### Computed lattice parameter b, formation energy and lattice parameter a for a set of crystals of space group Immm

Using the unnamed code, we computed the lattice parameter b, formation energy and lattice parameter a of 10 crystals of space group Immm at the r2SCAN+SOC level. The results are listed in the table. Unlike the other columns, the mean atomic mass does not result from the calculations and is obtained from the formula alone.

```
crystal   mean atomic mass (u)  b (Å)  formation energy (eV/atom)  a (Å)
Li9Bi2Sb                    50  6.635                      -0.643   4.70
Hf2AlSi2                    88  5.565                      -0.675   3.84
Lu2AlSi2                    87  5.616                      -0.744   4.00
Sc2AlSi2                    35  5.516                      -0.744   3.93
Zr2AlSi2                    53  5.604                      -0.798   3.87
Ti2VC3                      30  4.263                      -0.896   3.01
ZrTi2C3                     37  4.484                      -0.979   3.16
Ti2TaC3                     52  4.375                      -1.009   3.10
HfTi2C3                     52  4.450                      -1.030   3.14
Sc3In2N5                    43  4.581                      -1.246   3.23
```

Among the crystals considered, Li9Bi2Sb has the largest lattice parameter b (6.635 Å), whereas Ti2VC3 has the smallest lattice parameter b (4.263 Å). The lattice parameter a and the lattice parameter b are positively correlated: where the lattice parameter a is larger, the lattice parameter b is usually larger too. This trend is not without exceptions. Sc2AlSi2 has a larger lattice parameter a than Hf2AlSi2 (3.93 Å against 3.84 Å), yet its lattice parameter b is smaller (5.516 Å against 5.565 Å). For the 4 crystals that contain titanium, we obtain a mean lattice parameter b of 4.393 Å, while the rest average 5.586 Å.